This section reports the minimum direct gap, effective electron mass and volume per atom of 7 crystals of space group Pmm2. The values were calculated with VASP 6.6.1, using PBEsol.

| crystal | minimum direct gap (eV) | electron mass (mₑ) | volume per atom (Å³) |
|---|---|---|---|
| CaZnAsI | 1.6 | 0.203 | 33.90 |
| Mg2Zn2Te3S | 1.1 | 0.150 | 27.89 |
| Al6Sb3AsP2 | 0.8 | 0.253 | 24.98 |
| Sr2LaTaO6 | 2.6 | 0.513 | 17.07 |
| ScZr2AuO6 | 1.8 | 0.414 | 14.05 |
| Ca2ZrSnO6 | 3.0 | 0.411 | 13.66 |
| BaSrHfTiO6 | 2.5 | 0.634 | 13.24 |

The volumes per atom roughly run against the effective electron masses, with the smaller volumes per atom found mostly among the crystals of larger effective electron mass. Compare Sr2LaTaO6 and Ca2ZrSnO6: the effective electron mass is larger for Sr2LaTaO6 (0.513 mₑ against 0.411 mₑ), whereas the volume per atom of Sr2LaTaO6 is larger (17.07 Å³ against 13.66 Å³). This does not follow the tendency. The smallest volume per atom was calculated for BaSrHfTiO6, 13.24 Å³, whereas CaZnAsI reaches the largest volume per atom in the set, 33.90 Å³.